### Densities of states near the Fermi level of crystals of three elements

The table lists the densities of states near the Fermi level of 9 crystals of three elements, calculated with PW91 in SIESTA 5.4.2. The calculations start from structures that had already been relaxed with PBEsol. The mean atomic masses were not computed but derived from the formulas.

| crystal | DOS within 0.2 eV of the Fermi level (states/eV per atom) | mean atomic mass (u) |
|---|---|---|
| CoNiSi2 (P2_1) | 0.402 | 43.45 |
| VBO3 (R-3c) | 0.390 | 21.95 |
| NaZrAl4 (Pm) | 0.499 | 37.02 |
| CdGeN2 (P3m1) | 0.123 | 53.26 |
| MnWC2 (Amm2) | 0.442 | 65.70 |
| Co2MoB4 (Immm) | 0.266 | 36.72 |
| Al3InC3 (P-6m2) | 0.263 | 33.11 |
| Al3GaSe4 (I-42m) | 0.083 | 58.32 |
| HfTi3N4 (R-3m) | 0.390 | 47.26 |

At 0.499 states/eV per atom, the density of states near the Fermi level of NaZrAl4 is the highest in the table. At 0.083 states/eV per atom, that of Al3GaSe4 is the lowest. Mean atomic mass and density of states near the Fermi level do not appear to be linked in any clear way here. For NaZrAl4 the mean atomic mass is 37.02 u, for Co2MoB4 it is 36.72 u, almost the same. The density of states near the Fermi level, by contrast, is 0.499 states/eV per atom for NaZrAl4 and 0.266 states/eV per atom for Co2MoB4.